Calculations with PBE in SIESTA 5.4.2 supplied the Young's moduli for the 9 crystals of space group P4/mmm listed here. The mean atomic mass in the table is not a result of the calculations. It follows directly from the chemical formula.

```
crystal  mean atomic mass (u)  Young's modulus (GPa)
Sc2CN                      29                  272.9
CaCuO2                     34                  166.7
ZnAgPt2                   141                  156.3
NaPbO2                     66                  132.7
CdCuO2                     52                  127.4
La2MgZn                    92                   59.5
SnPbF4                     67                   56.3
K2AlF5                     25                   45.7
SrCa2La                    77                   30.5
```

The Young's modulus ranges from 30.5 GPa for SrCa2La to 272.9 GPa for Sc2CN. In this table, the Young's modulus and the mean atomic mass show no clear relation to each other.